Listed are 11 crystals of space group Fmm2 that contain germanium together with their density, Debye temperature and longitudinal speed of sound. The numbers come from calculations with MACE-MPA-0, run in MACE.

| crystal | density (g/cm³) | elastic Debye temperature (K) | longitudinal speed of sound (km/s) |
|---|---|---|---|
| SrCuGe3 | 5.903 | 211.53 | 3.62 |
| Mo3Si4Ge2 | 7.122 | 641.29 | 7.71 |
| W3Si5Ge | 10.242 | 590.33 | 7.26 |
| Mo10Si3Ge3 | 8.976 | 447.60 | 6.41 |
| Ta10Si3Ge3 | 13.560 | 403.27 | 5.58 |
| W3SiGe5 | 11.497 | 454.80 | 5.60 |
| W5Si7Ge3 | 10.539 | 553.47 | 6.82 |
| WSiGe | 10.963 | 513.32 | 6.32 |
| W3Si4Ge2 | 10.614 | 547.92 | 6.74 |
| Ta3Si4Ge2 | 9.736 | 442.37 | 5.62 |
| BaCuGe3 | 6.309 | 229.90 | 3.72 |

The highest density in the table belongs to Ta10Si3Ge3, at 13.560 g/cm³. At the other end, SrCuGe3 has the lowest density, at 5.903 g/cm³. If you sort the entries by Debye temperature, the density does not follow any clear pattern. For the 5 entries that contain tungsten, the density averages 10.771 g/cm³. For all other entries the average is 8.601 g/cm³.